The heat capacity at 300 K and elastic constant C11 of 15 crystals that contain bromine fill the table below. None of these numbers is measured. VASP 6.6.1 computes them all with PBEsol.

| crystal | structure | isobaric heat capacity at 300 K (J/(K·mol of atoms)) | C11 (GPa) |
|---|---|---|---|
| Sr2BrN | R-3m | 24 | 95.8 |
| Sr2H2BrCl | P4mm | 19 | 78.1 |
| LaBr3 | P6_3/m | 25 | 44.4 |
| BaBrF | P4/nmm | 25 | 70.9 |
| K2IBr | P4/mmm | 26 | 22.4 |
| LiBr | rock salt | 25 | 53.0 |
| Li3BrO | Pm-3m | 21 | 92.8 |
| CsBr | CsCl type | 27 | 31.0 |
| CsBr | rock salt | 26 | 30.1 |
| SrHBr | P4/nmm | 19 | 73.6 |
| Cs2InAgBr6 | Fm-3m | 26 | 46.1 |
| AgBr | rock salt | 26 | 78.1 |
| Ca2BrN | R-3m | 23 | 126.8 |
| LuBi2BrO4 | P4/mmm | 22 | 174.7 |
| CuBr | wurtzite | 24 | 70.2 |

No crystal here has an elastic constant C11 above that of LuBi2BrO4, 174.7 GPa, and none falls below that of K2IBr, 22.4 GPa. The table shows an opposing tendency: a higher heat capacity at 300 K usually goes with a lower elastic constant C11.

With a heat capacity at 300 K of 24 J/(K·mol of atoms), Sr2BrN outranks SrHBr at 19 J/(K·mol of atoms). Its elastic constant C11, however, comes out higher: 95.8 GPa for Sr2BrN against 73.6 GPa for SrHBr. Split the table in two: 3 crystals contain caesium and average an elastic constant C11 of 35.7 GPa, and the remaining ones average 81.7 GPa.